# Table of maximum atomic spin moment and degree of spin polarisation near the Fermi level across crystals that contain oxygen

For 8 crystals that contain oxygen we calculated the maximum atomic spin moment and degree of spin polarisation near the Fermi level with PBE, using PySCF. The results are collected in the table below. Note for newcomers: the mean atomic mass column comes from the chemical formula, not from the calculations.

| crystal | structure | max. spin moment of an atom (μB) | degree of spin polarisation (%) | mean atomic mass (u) |
|---|---|---|---|---|
| CrMoO6 | P4/mmm | 0.25 | 37 | 30.5 |
| BaRuO3 | cubic perovskite | 1.09 | 2 | 57.3 |
| VO2 | rutile | 1.20 | 99 | 27.6 |
| LaFeO3 | cubic perovskite | 3.05 | 51 | 48.6 |
| Ca2NbFeO6 | P4/mmm | 3.39 | 37 | 32.5 |
| NdO | P6_3/mmc | 3.92 | 83 | 80.1 |
| NdO | zinc blende | 4.10 | 100 | 80.1 |
| TbO | rock salt | 6.20 | 18 | 87.5 |

No clear trend links degree of spin polarisation near the Fermi level to maximum atomic spin moment in this set of crystals. The highest degree of spin polarisation near the Fermi level in the table belongs to NdO (zinc blende), and the lowest degree of spin polarisation near the Fermi level belongs to BaRuO3. VO2 and NdO (zinc blende) are close in degree of spin polarisation near the Fermi level, at 99 % and 100 %, while their maximum atomic spin moment differs noticeably: 1.20 μB for VO2, 4.10 μB for NdO (zinc blende).